**Computed maximum zone-centre phonon frequency without LO shift, lattice parameter a and elastic constant C44 of crystals of space group P6_3mc**

Below are 15 crystals of space group P6_3mc. Their maximum zone-centre phonon frequency without LO shift, lattice parameter a and elastic constant C44 come from PET-OMat-S+D3(BJ) calculations carried out in UPET.

| crystal | max. phonon at Γ, no LO shift (cm⁻¹) | a (Å) | C44 (GPa) |
|---|---|---|---|
| In2SbI | 176.29 | 4.59 | 4.0 |
| ZnPbTe2 | 202.56 | 4.34 | 5.6 |
| GaInS2 | 318.14 | 3.73 | 8.2 |
| Ga2TeSe | 285.92 | 3.94 | 8.2 |
| Al2SeS | 474.16 | 3.64 | 8.8 |
| GaInSe2 | 260.67 | 3.90 | 8.8 |
| GeSeS | 352.88 | 3.51 | 11.6 |
| In3As2P | 312.41 | 4.26 | 22.3 |
| VInC2 | 899.32 | 3.42 | 23.3 |
| NbInC2 | 824.25 | 3.56 | 26.6 |
| TaInC2 | 830.74 | 3.55 | 31.5 |
| Al3As2P | 457.11 | 3.95 | 34.4 |
| NbGaC2 | 786.91 | 3.41 | 34.8 |
| TaGaC2 | 798.31 | 3.41 | 35.8 |
| SiSnC2 | 886.90 | 3.32 | 104.9 |

Crystals with a higher maximum zone-centre phonon frequency without LO shift mostly have a higher elastic constant C44 as well. For VInC2 and NbGaC2, the maximum zone-centre phonon frequency without LO shift is 899.32 cm⁻¹ and 786.91 cm⁻¹, and the elastic constant C44 is 23.3 GPa and 34.8 GPa. Here the crystal with the higher maximum zone-centre phonon frequency without LO shift has the lower elastic constant C44, against the tendency. Along VInC2 23.3 GPa, NbInC2 26.6 GPa, TaInC2 31.5 GPa, where one element is replaced by the next in its group, the elastic constant C44 grows step by step. VInC2 and SiSnC2 have nearly the same maximum zone-centre phonon frequency without LO shift, 899.32 cm⁻¹ and 886.90 cm⁻¹, but clearly different elastic constants C44, 23.3 GPa and 104.9 GPa. SiSnC2 has the highest elastic constant C44 in the table, 104.9 GPa, and In2SbI the lowest, 4.0 GPa.